# Table of elastic constant C33 and maximum zone-centre phonon frequency without LO shift: crystals that contain barium

Below are 10 crystals that contain barium. Their elastic constant C33 and maximum zone-centre phonon frequency without LO shift come from PET-OMat-S calculations run in UPET 0.3.1. Mean atomic masses are given for comparison. They follow from the formula and are not an output of the calculations.

```
crystal    structure  C33 (GPa)  max. phonon at Γ, no LO shift (cm⁻¹)  mean atomic mass (u)
Ba2AgAuP2      P-6m2      77.84                                   203                 106.9
Ba3NiP2O      P4/mmm     132.83                                   464                  78.4
BaCd2P2        P-3m1      84.17                                   245                  84.8
BaZrNi10      P6/mmm     253.17                                   342                  68.0
BaSn2          P-3m1      34.49                                   140                 124.9
BaPtS3      P6_3/mmc      86.59                                   351                  85.7
BaZrGa2O6     P4/mmm     274.70                                   758                  46.4
BaLa3As3S      P-6m2      84.96                                   227                 101.4
BaLa3Sb3S      P-6m2      85.51                                   251                 118.9
BaTiFe2O6         R3     222.04                                   657                  39.3
```

In most cases a crystal whose elastic constant C33 is higher than another's also has a maximum zone-centre phonon frequency without LO shift that is higher. Compare BaZrNi10 and Ba3NiP2O: the elastic constant C33 is 253.17 GPa for BaZrNi10 and 132.83 GPa for Ba3NiP2O, while the maximum zone-centre phonon frequency without LO shift is 342 cm⁻¹ and 464 cm⁻¹. So here the higher elastic constant C33 goes with the lower maximum zone-centre phonon frequency without LO shift. The elastic constant C33 ranges from 34.49 GPa for BaSn2 up to 274.70 GPa for BaZrGa2O6. Averaged over the 3 crystals that contain oxygen, the elastic constant C33 is 209.86 GPa. Over the rest it is 100.96 GPa.